Crystals that contain scandium: band gaps

The table below lists the band gaps of 7 crystals that contain scandium, calculated with PBE in Quantum ESPRESSO. Before these calculations, the structures had been relaxed with a different method, PBEsol. The mean atomic mass column needs no calculation of the crystal. The formula fixes it.

```
crystal      structure  mean atomic mass (u)  band gap (eV)
YScAlInN4           Pm                    41            1.1
Ba3Sc2S6        I4/mmm                    63            1.1
ScInN2              Pm                    47            1.5
Sc4In3N7            Cm                    44            1.6
ScAl3In2N6        P31m                    37            2.2
ScGaN2          Pmn2_1                    36            2.9
Sc4AlGa3O12         R3                    30            4.1
```

Take the 4 crystals that contain indium. Their mean band gap is 1.6 eV, against 2.7 eV for the others. In most cases a crystal with a higher mean atomic mass than another has a smaller band gap. Not every pair follows this. For ScInN2 and YScAlInN4 the mean atomic mass is 47 u and 41 u, and the band gap is 1.5 eV and 1.1 eV, so ScInN2 has the higher mean atomic mass but the larger band gap.